Calculated elastic constant C13, heat capacity at 300 K and volume per atom of crystals of two elements

Below are elastic constant C13, heat capacity at 300 K and volume per atom of 8 crystals of two elements, all computed with PET-OMAD-S in UPET.

```json
[
  {"crystal": "VB2 (P6/mmm)", "C13 (GPa)": 139, "isobaric heat capacity at 300 K (J/(K·mol of atoms))": 15, "volume per atom (Å³)": 7.7},
  {"crystal": "SrAs (P-62m)", "C13 (GPa)": 27, "isobaric heat capacity at 300 K (J/(K·mol of atoms))": 25, "volume per atom (Å³)": 29.9},
  {"crystal": "SrZn5 (P6/mmm)", "C13 (GPa)": 43, "isobaric heat capacity at 300 K (J/(K·mol of atoms))": 25, "volume per atom (Å³)": 17.8},
  {"crystal": "YAg2 (I4/mmm)", "C13 (GPa)": 62, "isobaric heat capacity at 300 K (J/(K·mol of atoms))": 25, "volume per atom (Å³)": 20.5},
  {"crystal": "IrRu (WC type)", "C13 (GPa)": 217, "isobaric heat capacity at 300 K (J/(K·mol of atoms))": 24, "volume per atom (Å³)": 13.7},
  {"crystal": "Ag2F (CdI2 type)", "C13 (GPa)": 85, "isobaric heat capacity at 300 K (J/(K·mol of atoms))": 25, "volume per atom (Å³)": 14.3},
  {"crystal": "HfCd (P4/nmm)", "C13 (GPa)": 57, "isobaric heat capacity at 300 K (J/(K·mol of atoms))": 25, "volume per atom (Å³)": 20.7},
  {"crystal": "TiAu (P4/nmm)", "C13 (GPa)": 114, "isobaric heat capacity at 300 K (J/(K·mol of atoms))": 24, "volume per atom (Å³)": 16.4}
]
```

- The volume per atom is largest for SrAs, at 29.9 Å³, and smallest for VB2, at 7.7 Å³.
- Crystals with a higher elastic constant C13 mostly have a smaller volume per atom.
- Compare YAg2 with SrZn5. With 62 GPa, YAg2 has the higher elastic constant C13 (against 43 GPa), yet its volume per atom of 20.5 Å³ is larger than the 17.8 Å³ of SrZn5.